Below are 12 crystals of three elements. Their mean nearest-neighbour distances come from LDA calculations run in Quantum ESPRESSO 7.5. The mean atomic mass is not a calculated result. It follows directly from the formula.

| crystal | structure | mean nearest-neighbour distance (Å) | mean atomic mass (u) |
|---|---|---|---|
| GaAlAs2 | P3m1 | 2.43 | 62 |
| Mn3Cr3Ir2 | P-6m2 | 2.46 | 88 |
| CaZn2P2 | P-3m1 | 2.47 | 47 |
| TiPtSi | Pnma | 2.44 | 90 |
| Be2TeS | P-4m2 | 2.20 | 44 |
| HfSnSe4 | P-3m1 | 2.67 | 102 |
| Mn3GaN | Pm-3m | 2.00 | 50 |
| WTeS | F-43m | 2.50 | 114 |
| LaAlS3 | cubic perovskite | 2.48 | 52 |
| Sc2CuAg | P4/mmm | 2.82 | 65 |
| Al2InN3 | Cmc2_1 | 1.92 | 35 |
| ZrTi4N5 | R-3m | 2.11 | 35 |

The mean atomic mass and the mean nearest-neighbour distance tend to go together. A higher mean atomic mass usually comes with a larger mean nearest-neighbour distance. GaAlAs2 and CaZn2P2 go the other way. Although the mean atomic mass of GaAlAs2 is higher (62 u versus 47 u), its mean nearest-neighbour distance of 2.43 Å is smaller than the 2.47 Å found for CaZn2P2. Of the crystals in the table, Sc2CuAg has the largest mean nearest-neighbour distance, 2.82 Å, and Al2InN3 the smallest, 1.92 Å.